**Table of estimated Vickers hardness, Poisson's ratio and formation energy for crystals of space group Pm that contain arsenic**

This entry gives estimated Vickers hardness, Poisson's ratio and formation energy for 10 crystals of space group Pm that contain arsenic. The values come from PBE calculations in the unnamed plane-wave code.

```
crystal        estimated Vickers hardness (GPa)  Poisson's ratio  formation energy (eV/atom)
AlGaSbAs                                    4.9             0.25                     -0.2552
Al4SbAsP2                                   5.9             0.26                     -0.4206
Al3In3SbAs2P3                               4.9             0.27                     -0.3291
Al3SbAs2                                    5.3             0.25                     -0.3573
Al2Ga2Sb3As                                 4.7             0.25                     -0.2074
AlGa2As2P                                   6.6             0.24                     -0.4221
In6SbAs5                                    3.6             0.28                     -0.2090
Ga4Sb2AsP                                   5.2             0.24                     -0.2281
Al2Ga2SbAs3                                 5.6             0.24                     -0.3306
AlGa2SbAs2                                  5.3             0.24                     -0.2965
```

There is a tendency here. Crystals with a higher estimated Vickers hardness usually have a lower formation energy. An example that breaks the trend is Ga4Sb2AsP, whose estimated Vickers hardness of 5.2 GPa is higher than the 4.9 GPa of Al3In3SbAs2P3, but whose formation energy of -0.2281 eV/atom is higher than the -0.3291 eV/atom of Al3In3SbAs2P3. The 4 crystals that contain phosphorus have a mean formation energy of -0.3500 eV/atom. The others have a mean formation energy of -0.2760 eV/atom. The formation energy of Al2Ga2Sb3As is -0.2074 eV/atom, the highest here. The formation energy of AlGa2As2P is -0.4221 eV/atom, the lowest here.